Point defects in crystals that contain sulfur: defect formation energy and maximum shift of a host atom

For each of 12 point defects in crystals that contain sulfur, the table shows the defect formation energy and maximum shift of a host atom. These are calculated values (PBE+D3(BJ), VASP 6.6.1).

| crystal | crystal structure | defect | defect formation energy (eV) | max. shift of a host atom (Å) |
|---|---|---|---|---|
| ScNbSe2S2 | P3m1 | S interstitial, cell of 25 atoms | -1.295 | 1.2 |
| Hf2TeSe2S | P3m1 | S-on-Te antisite, cell of 24 atoms | -1.244 | 0.1 |
| PtSn2S6 | P-3m1 | Sn-on-Pt antisite, cell of 36 atoms | -0.395 | 0.2 |
| TiMoSe2S2 | P-6m2 | Se-on-S antisite, cell of 24 atoms | 0.447 | 0.1 |
| HfSeS | P3m1 | Se-on-S antisite, cell of 27 atoms | 0.558 | 0.0 |
| SiSnS4 | P-4m2 | S vacancy (next to 2 Sn), cell of 23 atoms | 0.928 | 0.2 |
| HfSnSe2S2 | P3m1 | Sn-on-Se antisite (next to 3 Sn), cell of 24 atoms | 1.087 | 0.7 |
| NbS2 | P6_3/mmc | S interstitial, cell of 25 atoms | 1.258 | 2.5 |
| WSeS | P-6m2 | S interstitial, cell of 37 atoms | 1.590 | 1.5 |
| In4TeSe2S | P3m1 | In vacancy (site 1 of 4), cell of 31 atoms | 2.744 | 0.9 |
| HfTaSe2S2 | Pm | S vacancy (next to 2 Hf and 1 Ta), cell of 23 atoms | 3.892 | 0.4 |
| TiMoS4 | P-6m2 | S-on-Mo antisite, cell of 24 atoms | 5.474 | 0.1 |

Knowing the defect formation energy of a crystal in this table says little about its maximum shift of a host atom. The defect formation energy is highest for the S-on-Mo antisite in TiMoS4 (5.474 eV) and lowest for the S interstitial in ScNbSe2S2 (-1.295 eV). We consider neutral defects only. Atoms removed or added are exchanged with the pure elements.